## Computed Young's modulus, longitudinal speed of sound, Poisson's ratio and elastic constant C12 across crystals with the zinc-blende structure

The table lists the Young's modulus, longitudinal speed of sound, Poisson's ratio and elastic constant C12 of 10 crystals with the zinc-blende structure, calculated with PW91 in VASP.

| crystal | Young's modulus (GPa) | longitudinal speed of sound (km/s) | Poisson's ratio | C12 (GPa) |
|---|---|---|---|---|
| InAs | 63.6 | 3.9 | 0.2834 | 38 |
| GaAs | 100.0 | 4.8 | 0.2281 | 42 |
| HgS | 42.0 | 3.2 | 0.3621 | 45 |
| CuCl | 29.5 | 3.9 | 0.4018 | 46 |
| SiGe | 131.9 | 6.2 | 0.2040 | 47 |
| CdS | 46.9 | 4.1 | 0.3566 | 48 |
| AlAs | 100.4 | 5.8 | 0.2530 | 49 |
| BAs | 284.4 | 7.7 | 0.1402 | 64 |
| SiC | 435.1 | 12.1 | 0.1584 | 126 |
| AlN | 302.3 | 10.6 | 0.2416 | 150 |

Of the crystals listed, AlN has the highest elastic constant C12 (150 GPa) and InAs the lowest elastic constant C12 (38 GPa). As a rule, though with exceptions, the crystals with a higher longitudinal speed of sound also have a higher elastic constant C12.

The tendency does not hold for GaAs and CuCl. The longitudinal speed of sound of GaAs is higher, 4.8 km/s against 3.9 km/s, but its elastic constant C12, 42 GPa, is lower than that of CuCl, 46 GPa. Down one group of the periodic table, the series BAs 64 GPa, AlAs 49 GPa, GaAs 42 GPa, InAs 38 GPa shows an elastic constant C12 that falls step by step.